### Crystals of space group R3m that contain chlorine and their elastic constant C44, lattice parameter a, shear modulus and bulk modulus

Calculations with PET-OMat-S+D3(BJ), carried out in UPET, yielded the elastic constant C44, lattice parameter a, shear modulus and bulk modulus of the 10 crystals of space group R3m that contain chlorine shown in the table.

```
crystal    C44 (GPa)  a (Å)  shear modulus (GPa)  bulk modulus (GPa)
LiYNCl            20  3.510                27.94                  59
NiICl             12  3.692                22.95                  46
Zr2BrN2Cl          7  3.618                22.46                  51
Ti2BrN2Cl          2  3.394                16.57                  53
Hf2BrN2Cl          1  3.584                15.57                  48
LaNbN2Cl2         13  3.777                14.53                  46
Zn2NCl             2  3.447                13.03                  47
Mg2PCl            12  4.229                12.79                  36
Mg2AsCl           11  4.363                 8.92                  30
LiAgCl2            4  3.936                 4.13                  28
```

The lattice parameter a ranges from 3.394 Å for Ti2BrN2Cl to 4.363 Å for Mg2AsCl. As a rule, crystals whose bulk modulus is higher have a smaller lattice parameter a. One departure is seen for Zr2BrN2Cl, whose bulk modulus of 51 GPa is higher than the 47 GPa of Zn2NCl, while its lattice parameter a of 3.618 Å is larger than the 3.447 Å of Zn2NCl. The mean lattice parameter a is 3.555 Å among the 6 crystals that contain nitrogen and 4.055 Å among the others. No steady trend in the lattice parameter a is seen along the series Ti2BrN2Cl 3.394 Å, Zr2BrN2Cl 3.618 Å, Hf2BrN2Cl 3.584 Å, in which a single element moves down its group.